Calculations with rev-vdW-DF2, carried out in CP2K, provided the elastic constant C12, elastic constant C13 and lattice parameter a of the 7 crystals of space group I4/mmm given in the table.

| crystal | C12 (GPa) | C13 (GPa) | a (Å) |
|---|---|---|---|
| TaPt2 | 283.43 | 181.7 | 3.39 |
| Hg5Te4Se | 46.44 | 30.4 | 4.30 |
| Cd5Te4Se | 44.87 | 30.4 | 4.28 |
| Sn5Te4Se | 44.03 | 4.5 | 4.52 |
| Sr2ZnP2 | 27.36 | 7.7 | 4.40 |
| HgCl | 18.26 | 17.8 | 4.47 |
| LiCl | 11.25 | -0.6 | 3.52 |

Where the elastic constant C12 is higher, the elastic constant C13 is mostly higher too. One deviation from the trend is found when Sn5Te4Se is compared with HgCl: with a higher elastic constant C12 (44.03 GPa against 18.26 GPa), Sn5Te4Se nevertheless has an elastic constant C13 that is lower (4.5 GPa against 17.8 GPa). With 181.7 GPa, TaPt2 has the highest elastic constant C13 of all crystals in the table, whereas the elastic constant C13 of LiCl is lowest, at -0.6 GPa.